Calculated volume per atom and density of crystals that contain sodium

Calculations with WC, carried out in SIESTA 5.4.2, provide the volume per atom and density of the 17 crystals that contain sodium listed in the table below.

<table>
<tr><th>crystal</th><th>structure</th><th>volume per atom (Å³)</th><th>density (g/cm³)</th></tr>
<tr><td>NaGa2AgTe4</td><td>I-4</td><td>32.290</td><td>5.02</td></tr>
<tr><td>Na2Li</td><td>P-3m1</td><td>31.680</td><td>0.92</td></tr>
<tr><td>NaLaSe2</td><td>R-3m</td><td>27.957</td><td>4.75</td></tr>
<tr><td>KNaCl2</td><td>P4/mmm</td><td>26.784</td><td>2.06</td></tr>
<tr><td>Na2SnCl6</td><td>Fm-3m</td><td>25.267</td><td>2.76</td></tr>
<tr><td>Na2InCl3</td><td>P-3m1</td><td>25.009</td><td>2.96</td></tr>
<tr><td>NaAuBr2</td><td>R-3m</td><td>24.661</td><td>6.39</td></tr>
<tr><td>NaZnSb</td><td>P4/nmm</td><td>23.731</td><td>4.90</td></tr>
<tr><td>NaCl</td><td>rock salt</td><td>22.281</td><td>2.18</td></tr>
<tr><td>RbNaO</td><td>P4/nmm</td><td>22.199</td><td>3.10</td></tr>
<tr><td>Na6S5O</td><td>P3</td><td>21.747</td><td>2.00</td></tr>
<tr><td>NaAgCl2</td><td>P4/mmm</td><td>20.770</td><td>4.03</td></tr>
<tr><td>Na6PbO5</td><td>I4mm</td><td>14.070</td><td>4.18</td></tr>
<tr><td>NaSc2AgO4</td><td>C2/m</td><td>11.991</td><td>4.93</td></tr>
<tr><td>Na2TiMoO6</td><td>P4/mmm</td><td>11.480</td><td>4.13</td></tr>
<tr><td>NaTi2O4</td><td>spinel</td><td>11.476</td><td>3.78</td></tr>
<tr><td>NaNbO2</td><td>P6_3/mmc</td><td>11.111</td><td>5.53</td></tr>
</table>

There is no evident relation in this table between the density of a crystal and its volume per atom. For any crystal, the density equals the mean atomic mass, in u, divided by the volume per atom, in Å³, multiplied by 1.6605 to obtain a value in g/cm³. The largest volume per atom in the table belongs to NaGa2AgTe4, at 32.290 Å³, while the smallest is that of NaNbO2, at 11.111 Å³. In density, NaZnSb and NaSc2AgO4 are almost equal, at 4.90 g/cm³ and 4.93 g/cm³. In volume per atom, by contrast, they differ distinctly, at 23.731 Å³ and 11.991 Å³. A mean volume per atom of 14.868 Å³ is found for the 7 crystals that contain oxygen, compared with 26.043 Å³ for the rest of the table.